The table lists the surface energy and band gap of 12 films with (11-20) faces that contain oxygen. All values were calculated with PBEsol in VASP.

```
crystal	crystal structure	film	surface energy (J/m²)	band gap (eV)
AlInCO(11-20)	P3m1	5.2 Å	0.859	0.00
LaCuO3(11-20)	R-3c	8.2 Å	1.014	0.00
TiO(11-20)	WC type	4.2 Å	2.401	0.00
Ag2O(11-20)	CdI2 type	4.6 Å	1.070	0.00
AlGaIn2O6(11-20)	R-3	7.9 Å	1.037	1.38
ScGaHgO4(11-20)	R3m	8.3 Å	0.759	1.47
MgGaInO4(11-20)	R3m	8.4 Å	1.242	1.79
LaCuO2(11-20)	R-3m	9.5 Å	0.793	1.87
Li2TaSbO6(11-20)	R-3	7.8 Å	1.523	2.10
KScO2(11-20)	R-3m	9.6 Å	1.031	2.73
NaNbO3(11-20)	R3c	8.2 Å	1.052	2.79
KBrO3(11-20)	R3m	11.9 Å	0.164	3.90
```

There is no clear tendency linking the surface energy to the band gap here.